Density of states near the Fermi level and density in crystals of three elements

This table covers 8 crystals of three elements. For each, it gives the density of states near the Fermi level and density. We calculated them with LDA in Quantum ESPRESSO.

\begin{tabular}{lrr}
\hline
crystal & DOS within 0.2 eV of the Fermi level (states/eV per atom) & density (g/cm³) \\
\hline
Sc3AlPb (Pm-3m) & 0.437 & 4.944 \\
Sc3SnC (Pm-3m) & 0.475 & 5.055 \\
ZrTi4N5 (I4/mmm) & 0.397 & 6.050 \\
Al3NiCu2 (P4/mmm) & 0.208 & 6.140 \\
V4C3N (Pm-3m) & 0.560 & 6.221 \\
Al2NiRu (P4/mmm) & 0.338 & 7.269 \\
TiMoN2 (P-6m2) & 0.569 & 7.651 \\
Tl2BiSb (P-4m2) & 0.185 & 8.270 \\
\hline
\end{tabular}

The density of states near the Fermi level and the density show no clear relation in this table. V4C3N and TiMoN2 match closely in density of states near the Fermi level (0.560 states/eV per atom, 0.569 states/eV per atom). Yet the density of V4C3N is 6.221 g/cm³, while that of TiMoN2 is 7.651 g/cm³.